For 12 crystals of the NiAs type, the density of states near the Fermi level and lattice parameter c given here were computed with AM05, using VASP.

```
crystal  DOS within 0.2 eV of the Fermi level (states/eV per atom)  c (Å)
CdTe                                                         0.253   7.02
ScTe                                                         0.767   6.95
NbP                                                          0.393   6.69
ZnTe                                                         0.273   6.58
TiGe                                                         0.588   6.46
TaN                                                          0.249   5.86
MoN                                                          0.452   5.63
MnBi                                                         0.532   5.63
PtBi                                                         0.466   5.48
PtSb                                                         0.450   5.45
NiS                                                          0.620   5.07
SiC                                                          0.107   4.73
```

Of the crystals in the table, ScTe has the highest density of states near the Fermi level, at 0.767 states/eV per atom, and SiC has the lowest, at 0.107 states/eV per atom. Whatever the density of states near the Fermi level, the lattice parameter c varies without any evident dependence on it in this set.